### Crystals of space group Ama2 compared by mean nearest-neighbour distance, lattice parameter b and density

Below are the mean nearest-neighbour distance, lattice parameter b and density of 6 crystals of space group Ama2. They come from PET-MAD-S 1.6+D3(BJ) calculations in UPET 0.3.1. The mean atomic mass follows directly from the composition. It is not computed.

| crystal | mean nearest-neighbour distance (Å) | mean atomic mass (u) | b (Å) | density (g/cm³) |
|---|---|---|---|---|
| CrO3 | 1.61 | 25.0 | 8.25 | 2.991 |
| Ga2HgS4 | 2.30 | 66.9 | 7.73 | 4.938 |
| MgAg2GeS4 | 2.32 | 55.1 | 8.10 | 4.157 |
| MgAg2GeTe4 | 2.66 | 102.9 | 9.03 | 5.449 |
| GaInHgTe4 | 2.70 | 127.9 | 8.68 | 6.346 |
| MgAg2SnTe4 | 2.76 | 108.6 | 9.15 | 5.468 |

MgAg2SnTe4 has the largest lattice parameter b, 9.15 Å. Ga2HgS4 has the smallest lattice parameter b, 7.73 Å. Mean nearest-neighbour distance and lattice parameter b mostly rise together. A larger mean nearest-neighbour distance usually comes with a larger lattice parameter b. Ga2HgS4 and CrO3 go against this trend. The mean nearest-neighbour distance of Ga2HgS4 is larger (2.30 Å against 1.61 Å). Yet its lattice parameter b is smaller: 7.73 Å against 8.25 Å. For the 3 crystals that contain tellurium, the lattice parameter b averages 8.95 Å. The remaining crystals average 8.03 Å. The results do not establish that all these crystals can be prepared. A number of them are known only in theory.